### Calculated surface energy, work function, density of states near the Fermi level and mean nearest-neighbour distance for films with (11-20) faces that contain oxygen

This entry gives surface energy, work function, density of states near the Fermi level and mean nearest-neighbour distance for 14 films with (11-20) faces that contain oxygen. The values come from PBEsol calculations in the unnamed code.

| crystal | crystal structure | film | surface energy (J/m²) | work function (eV) | DOS within 0.2 eV of the Fermi level (states/eV per atom) | mean nearest-neighbour distance (Å) |
|---|---|---|---|---|---|---|
| Mn2ZnO6(11-20) | P-31m | 9.6 Å | 0.86 | 6.45 | 0.373 | 1.79 |
| Ti6NO2(11-20) | P-31m | 10.2 Å | 2.80 | 3.42 | 1.095 | 2.03 |
| LiNiSO(11-20) | P3m1 | 7.5 Å | 1.14 | 3.55 | 0.580 | 1.93 |
| MgZnCuO3(11-20) | P3m1 | 6.4 Å | 1.03 | 4.98 | 0.427 | 1.88 |
| InCuO2(11-20) | P3m1 | 5.1 Å | 0.75 | 4.74 | 0.554 | 1.99 |
| LiFeO2(11-20) | R-3m | 8.4 Å | 1.33 | 4.31 | 0.501 | 1.91 |
| LiTiO2(11-20) | R-3m | 5.8 Å | 1.78 | 2.91 | 0.351 | 1.93 |
| TiAlO3(11-20) | R3c | 9.9 Å | 1.55 | 3.81 | 0.399 | 1.87 |
| LiOsO3(11-20) | R-3c | 10.2 Å | 1.43 | 5.24 | 0.444 | 1.87 |
| NaMoO2(11-20) | R-3m | 4.2 Å | 1.40 | 2.45 | 0.611 | 2.10 |
| RuO3(11-20) | P6_322 | 4.7 Å | 0.77 | 6.53 | 0.628 | 1.75 |
| Mo2O3(11-20) | R-3c | 9.3 Å | 2.12 | 4.18 | 0.274 | 2.01 |
| Pr2SeO2(11-20) | P-3m1 | 3.9 Å | 0.86 | 2.93 | 2.490 | 2.31 |
| W2CO(11-20) | P3m1 | 8.8 Å | 0.64 | 4.62 | 0.348 | 2.01 |

RuO3(11-20) has the largest work function in the table, 6.53 eV. NaMoO2(11-20) has the smallest work function, 2.45 eV. A larger work function mostly goes with a smaller mean nearest-neighbour distance in this table.

Compare InCuO2(11-20) with TiAlO3(11-20). InCuO2(11-20) has the larger work function (4.74 eV against 3.81 eV), but its mean nearest-neighbour distance is larger (1.99 Å against 1.87 Å). A further case runs against the trend. Mo2O3(11-20) has a larger work function than LiTiO2(11-20) (4.18 eV and 2.91 eV). Even so, the mean nearest-neighbour distance of Mo2O3(11-20) is larger than that of LiTiO2(11-20) (2.01 Å and 1.93 Å). Mean work function: 3.38 eV for the 3 crystals that contain titanium, 4.54 eV for the rest.